In the table, 12 crystals of space group P-6m2 that contain sulfur are listed together with their formation energies, obtained from PBE+D3(BJ) calculations performed in GPAW. The column of mean atomic mass is given for reference and follows from the formula alone.

```
crystal    mean atomic mass (u)  formation energy (eV/atom)
VReTe2S2                  92.75                      -0.435
In4SeS3                   79.30                      -0.573
W2MoSnS8                  69.90                      -0.717
NbReS4                    67.89                      -0.820
ZrReS4                    67.61                      -0.919
ZrW2MoS8                  67.61                      -1.045
NbWS4                     67.50                      -1.061
ReMo2SnS8                 62.78                      -0.599
Ga2SeS                    62.62                      -0.639
ReMo3S8                   60.88                      -0.861
Nb2SeS3                   60.16                      -1.094
ZrVS4                     45.07                      -1.163
```

Of the crystals listed, VReTe2S2 has the highest formation energy, -0.435 eV/atom, and ZrVS4 has the lowest formation energy, -1.163 eV/atom. A broad positive relation between mean atomic mass and formation energy is observed: a higher mean atomic mass mostly goes with a higher formation energy. A counterexample is ZrReS4, whose mean atomic mass (67.61 u) is higher than that of Ga2SeS (62.62 u) but whose formation energy (-0.919 eV/atom) is lower than the value for Ga2SeS (-0.639 eV/atom). Similarly, the results for NbReS4 and ReMo2SnS8 do not fit the tendency. With 67.89 u and 62.78 u, respectively, the mean atomic mass is higher for NbReS4, but the formation energy of NbReS4, -0.820 eV/atom, is lower than that of ReMo2SnS8, -0.599 eV/atom. The 3 crystals that contain zirconium have a mean formation energy of -1.042 eV/atom, against -0.755 eV/atom for the rest.